**Crystals that contain oxygen: density and volume per atom**

The table below gives the density and volume per atom of 8 crystals that contain oxygen, calculated with Buckingham in LAMMPS. Unlike the other columns, the mean atomic mass needs no calculation, since the formula alone fixes it.

```
crystal,structure,density (g/cm³),mean atomic mass (u),volume per atom (Å³)
TiO2,P3_221,2.07,27,21.403
TiO2,Pnma,2.58,27,17.107
TiO2,Pbcn,4.42,27,10.005
TiO2,P6_222,2.07,27,21.403
TiO2,P4_2/mnm,4.37,27,10.122
TiO2,fluorite,4.78,27,9.252
TiO2,Pbca,4.18,27,10.567
TiO2,Fd-3m,1.73,27,25.492
```

The volume per atom runs from 9.252 Å³ for TiO2 (fluorite) up to 25.492 Å³ for TiO2 (Fd-3m).